For 12 films that contain tantalum, the ionisation energy and surface energy were calculated with PBEsol using the unnamed plane-wave code. The results are given in the table.

| crystal | crystal structure | film | ionisation energy (eV) | surface energy (J/m²) |
|---|---|---|---|---|
| Mg2TaN3(010) | C2/m | 9.2 Å | 4.6 | 3.148 |
| LiTaO3(11-20) | R3c | 10.3 Å | 6.8 | 1.319 |
| Sr2TaGaO6(100) | I4/m | 11.1 Å | 5.9 | 1.313 |
| TaCrO4(110) | I4_1md | 4.6 Å | 5.7 | 1.265 |
| ScZrTaO6(100) | P4_2nm | 7.2 Å | 7.6 | 1.208 |
| ScTaO4(110) | P2/c | 3.7 Å | 6.9 | 1.109 |
| YTaO4(110) | C2/c | 4.7 Å | 6.4 | 1.105 |
| Li2TaNbO6(11-20) | R-3 | 5.2 Å | 6.9 | 0.944 |
| LaTaSi2O8(100) | I-4m2 | 3.4 Å | 6.7 | 0.881 |
| Ta2O5(010) | Pmmn | 13.0 Å | 5.6 | 0.749 |
| LaTaSiGeO8(100) | I-4m2 | 6.9 Å | 7.2 | 0.646 |
| TaInSe2S2(001) | P2_1/c | 6.3 Å | 5.7 | 0.309 |

Among the listed crystals, the ionisation energy is highest for ScZrTaO6(100) (7.6 eV) and lowest for Mg2TaN3(010) (4.6 eV). Sorting the crystals by ionisation energy does not produce any clear ordering in surface energy.